For each of 9 crystals that contain tellurium, the effective electron mass, band gap and volume per atom given in the table were obtained from WC calculations carried out with SIESTA.

| crystal | electron mass (mₑ) | band gap (eV) | volume per atom (Å³) |
|---|---|---|---|
| Sc2Ge2Te3S2 (Cm) | 0.51 | 0.5 | 25.36 |
| MgZn5Te3Se3 (P3m1) | 0.10 | 0.6 | 26.70 |
| Mg3HgTe2S2 (P3m1) | 0.15 | 0.7 | 28.23 |
| Ga2HgTe4 (I-4) | 0.08 | 0.7 | 31.96 |
| Mg2HgTe2Se (P3m1) | 0.09 | 0.8 | 31.90 |
| MgCd3Te4 (Amm2) | 0.08 | 1.0 | 34.29 |
| MgZn2Al3Sb3Te3 (Cm) | 0.09 | 1.4 | 30.14 |
| Mg2TeSe (R3m) | 0.19 | 1.7 | 30.25 |
| Na2Te (antifluorite) | 0.22 | 2.1 | 32.10 |

The largest band gap in the table belongs to Na2Te, with 2.1 eV. At the other end of the range lies Sc2Ge2Te3S2, with 0.5 eV. In the majority of cases, the crystals of larger band gap are also those of larger volume per atom. MgZn2Al3Sb3Te3 and Ga2HgTe4 go against this tendency. MgZn2Al3Sb3Te3 has the larger band gap of the two (1.4 eV against 0.7 eV). Yet its volume per atom is smaller: 30.14 Å³ against 31.96 Å³. Of the crystals in the table, 3 contain mercury. Their band gap averages 0.7 eV, against 1.2 eV for the others.